## Comparison of mean nearest-neighbour distance and band gap across crystals that contain bismuth

The values of mean nearest-neighbour distance and band gap shown here for 7 crystals that contain bismuth come from r2SCAN calculations carried out in VASP. Unlike the other columns, the mean atomic mass comes straight from the formula rather than from the calculations.

| crystal | mean nearest-neighbour distance (Å) | band gap (eV) | mean atomic mass (u) |
|---|---|---|---|
| PdBi (CsCl type) | 3.02 | 0.0 | 158 |
| BiSbTe3 (R3m) | 3.07 | 0.0 | 143 |
| CuBiTe2 (R-3m) | 2.93 | 0.0 | 132 |
| BaCdBiF (P4/nmm) | 2.85 | 0.4 | 119 |
| Bi2O3 (P-42_1c) | 2.12 | 2.0 | 93 |
| LuBi2BrO4 (P4/mmm) | 2.40 | 1.9 | 92 |
| NaTi2BiO6 (P4/mmm) | 2.08 | 2.4 | 42 |

Broadly speaking, crystals whose band gap is larger mostly have a smaller mean nearest-neighbour distance. Of the crystals in the table, 3 contain oxygen. Their mean band gap is 2.1 eV, while that of the others is 0.1 eV.